# Results for crystals that contain cadmium: net spin moments per atom

Below, the net spin moments per atom are listed for 11 crystals that contain cadmium. These values were obtained from calculations with PBEsol in GPAW. The mean atomic mass in the table was not calculated but follows from the formula of each crystal.

| crystal | structure | mean atomic mass (u) | net moment per atom (μB) |
|---|---|---|---|
| CdFeSeS | Cm | 69.82 | 0.0 |
| CrCd2O4 | I4/mmm | 48.69 | 0.0 |
| ZnCd2CuO4 | Amm2 | 52.22 | 0.1 |
| MgCdCu2O4 | Pm | 40.98 | 0.2 |
| Sr2CdFeO4 | I4/mmm | 50.94 | 0.4 |
| Mn3Cd2O8 | C2/m | 39.82 | 0.7 |
| CrCd2Ge2 | Imm2 | 84.42 | 0.7 |
| MnInCdCu | P4mm | 86.43 | 0.8 |
| Mn2Cd3Ni | P4/mmm | 84.30 | 1.1 |
| Mn2CdNiSb2 | R3m | 87.42 | 1.2 |
| MnCdTe2 | R3m | 105.64 | 1.2 |

Where the mean atomic mass is higher, the net spin moment per atom is mostly larger too. An exception is seen with CdFeSeS and Mn3Cd2O8: CdFeSeS has the higher mean atomic mass (69.82 u against 39.82 u), yet its net spin moment per atom (0.0 μB) is smaller than that of Mn3Cd2O8 (0.7 μB).